Crystals that contain zinc: effective hole mass, effective electron mass and density

The table below lists effective hole mass, effective electron mass and density for 11 crystals that contain zinc, calculated with PBEsol in VASP 6.6.1.

| crystal | structure | hole mass (mₑ) | electron mass (mₑ) | density (g/cm³) |
|---|---|---|---|---|
| YZnGaO4 | R3m | 1.614 | 0.34 | 5.576 |
| Mg2Zn3CdTe6 | P3m1 | 0.301 | 0.10 | 5.049 |
| Zn2HgSeS2 | Imm2 | 0.177 | 0.07 | 5.915 |
| Zn2CdTe2Se | I-4m2 | 0.160 | 0.07 | 5.720 |
| ZnSnSe2 | P3m1 | 0.367 | 0.38 | 4.966 |
| ZnSiAsP | I2_12_12_1 | 0.226 | 0.35 | 4.138 |
| Zn5HgS6 | P3m1 | 0.502 | 0.15 | 4.938 |
| ZnSn2O3 | C2/m | 0.742 | 0.43 | 6.064 |
| MgZnCd2O4 | P-4m2 | 0.289 | 0.11 | 5.646 |
| Zn12Te10SeS | P1 | 0.211 | 0.09 | 5.641 |
| Zn8Te4SeS3 | I-4m2 | 0.220 | 0.11 | 5.270 |

Values of effective hole mass range from 0.160 mₑ for Zn2CdTe2Se to 1.614 mₑ for YZnGaO4. Crystals with a larger effective hole mass mostly have a larger effective electron mass as well. An exception: YZnGaO4 has an effective hole mass of 1.614 mₑ against 0.367 mₑ for ZnSnSe2, so the larger value, but an effective electron mass of 0.34 mₑ against 0.38 mₑ, which is smaller. Averaged over the 3 crystals that contain oxygen, effective hole mass is 0.882 mₑ. Over the other crystals it is 0.271 mₑ.